# Computed net spin moments per atom for crystals of four elements

Using VASP, the net spin moments per atom were calculated at the r2SCAN level for 11 crystals of four elements, and the values are summarised in the following table. Structural relaxation had been performed separately, using PBEsol, before the properties were calculated. Mean atomic masses were computed from the chemical formulae and do not depend on the calculations.

```
crystal     structure  net moment per atom (μB)  mean atomic mass (u)
In4CoAg6Au         Cm                      0.13                   114
FeCoNiPt         Pmmm                      1.48                    92
FeCo4W3P4          Pm                      0.31                    81
TaVSe2O2         Cmmm                      0.00                    70
K2OsBr3Cl3       Fmm2                      0.22                    68
MnAlCuSn         P4mm                      0.00                    66
Zr4HfVN6           Pm                      0.01                    57
NaTlNiF4         I4mm                      0.29                    52
Hf2TiVO8           P2                      0.08                    49
LiCrPBr          P3m1                      0.75                    42
Li4Mn4As3P       P4mm                      0.00                    42
```

Within this set, the net spin moment per atom does not vary with the mean atomic mass in any systematic way. Of the crystals in the table, 3 contain cobalt. Their mean net spin moment per atom is 0.64 μB, whereas the remaining crystals average 0.17 μB.